Calculations with PBEsol in GPAW 26.7.0 supply the longitudinal speed of sound, elastic constant C12 and transverse speed of sound of 8 crystals that contain carbon, which the following table sets side by side.

```
crystal   structure  longitudinal speed of sound (km/s)  C12 (GPa)  transverse speed of sound (km/s)
TaNbV2C4     P4/mmm                               8.329     227.25                               5.0
ZnFe3C        Pm-3m                               7.152     128.04                               3.9
Nb3VC4        Pm-3m                               9.088     115.61                               5.5
SnC       rock salt                               6.000      89.42                               3.6
Sc2CS          P3m1                               6.194      66.54                               2.6
LiC        I4_1/acd                               7.653      48.02                               4.4
NaC        I4_1/acd                               5.652      27.82                               3.1
KC         I4_1/acd                               4.461      17.28                               2.3
```

Between KC, at 17.28 GPa, and TaNbV2C4, at 227.25 GPa, lie the elastic constants C12 of all the other crystals. Where the longitudinal speed of sound is higher, the elastic constant C12 tends to be higher too. Compare LiC with SnC. The longitudinal speed of sound is higher for LiC, 7.653 km/s against 6.000 km/s, and still the elastic constant C12 of LiC is lower: 48.02 GPa against 89.42 GPa. Each step down the group brings a smaller value of the elastic constant C12: LiC 48.02 GPa, NaC 27.82 GPa, KC 17.28 GPa.